Crystals that contain indium: computed volume per atom and band gap

The table below lists volume per atom and band gap for 7 crystals that contain indium, all calculated with r2SCAN in VASP.

| crystal | structure | volume per atom (Å³) | band gap (eV) |
|---|---|---|---|
| LiInS2 | R-3m | 18.7 | 2.2 |
| AlIn3BP5 | Cm | 21.3 | 0.7 |
| Al2GaIn3Sb6 | P-4m2 | 32.1 | 0.6 |
| InSn | CsCl type | 26.7 | 0.0 |
| InBBiAs | R3m | 24.7 | 0.0 |
| AlIn2AsN2 | Imm2 | 17.2 | 0.0 |
| RbIn6Au4 | P-6m2 | 23.7 | 0.0 |

Al2GaIn3Sb6 comes out on top for volume per atom with 32.1 Å³, while AlIn2AsN2 sits at the bottom with 17.2 Å³. Knowing the volume per atom of a crystal here tells you little about its band gap.